**Table of mean nearest-neighbour distance and density for crystals that contain tungsten**

For 12 crystals that contain tungsten I ran AM05 calculations in VASP. The table shows the resulting mean nearest-neighbour distance and density. The mean atomic mass in the table is taken from the formula and is not a calculation result.

| crystal | structure | mean nearest-neighbour distance (Å) | mean atomic mass (u) | density (g/cm³) |
|---|---|---|---|---|
| WO3 | P2_1/c | 1.803 | 58 | 6.939 |
| WO3 | P4/nmm | 1.832 | 58 | 6.885 |
| IrRuW2O8 | Cmm2 | 1.945 | 66 | 10.042 |
| CrWN2 | Imm2 | 2.059 | 66 | 12.070 |
| MgWN2 | P6_3/mmc | 2.123 | 59 | 10.201 |
| W2B | Pbcn | 2.131 | 126 | 16.410 |
| Ba2MgWO6 | Fm-3m | 2.137 | 58 | 7.269 |
| ZrWN2 | Imm2 | 2.178 | 76 | 11.542 |
| W2Si | P-31m | 2.409 | 132 | 12.637 |
| Cs2WCl6 | Fm-3m | 2.661 | 74 | 3.856 |
| Ga12W | Im-3 | 2.741 | 79 | 7.933 |
| NbW | CsCl type | 2.771 | 138 | 14.030 |

In general, the mean nearest-neighbour distance and the mean atomic mass go up together here. Where the mean nearest-neighbour distance is larger, the mean atomic mass tends to be higher too. I'd point to Ba2MgWO6 and IrRuW2O8 as one exception. The mean nearest-neighbour distance is 2.137 Å for Ba2MgWO6 and 1.945 Å for IrRuW2O8, while the mean atomic mass is 58 u for Ba2MgWO6 and 66 u for IrRuW2O8, so the mean atomic mass of Ba2MgWO6 is lower despite its larger mean nearest-neighbour distance. Likewise, Cs2WCl6 has a larger mean nearest-neighbour distance than W2B (2.661 Å compared with 2.131 Å), and still its mean atomic mass is lower, at 74 u compared with 126 u.